The table lists 10 point defects in crystals that contain selenium with their change in volume per atom and distance to the site's neighbours. All values come from LDA calculations run in SIESTA 5.4.2.

```
crystal     crystal structure                                          defect  change in volume (%)  mean distance to neighbours (Å)
NaInSe2                  R-3m                                          25% Ti                 -2.42                            2.614
MgPbSeS                   R3m                                          25% Cl                 -0.98                            2.915
InSe                      R3m                                        7.14% Au                 -0.89                            2.589
TiSn3Se2S6                 Cm                      As-doped, cell of 24 atoms                 -0.04                            2.744
SnPb3Se4                Pm-3m                                        6.25% Cl                  0.19                            3.088
InCuSe2                  P3m1  25% Cd, +1% biaxial strain in the (0001) plane                  0.22                            2.635
WTeSe                   P-6m2                                          25% Ta                  1.11                            2.766
MgZnSe2                  P3m1                                        16.7% Sb                  2.92                            2.751
WMoTeSe3                 P3m1                      Sb-doped, cell of 24 atoms                  4.17                            2.698
W2SeS3                   Pmm2                                          25% Sb                  8.31                            2.609
```

Put the distance to the site's neighbours next to the change in volume per atom. No clear pattern shows up in this set. NaInSe2 with 25% Ti and W2SeS3 with 25% Sb almost match in distance to the site's neighbours: 2.614 Å against 2.609 Å. In change in volume per atom they differ clearly: -2.42 % against 8.31 %. Take the 3 crystals that contain indium as one group. Their distance to the site's neighbours averages 2.613 Å. Everything else averages 2.796 Å. In the table, SnPb3Se4 with 6.25% Cl has the largest distance to the site's neighbours. That value is 3.088 Å. At the other end sits InSe with 7.14% Au, with 2.589 Å.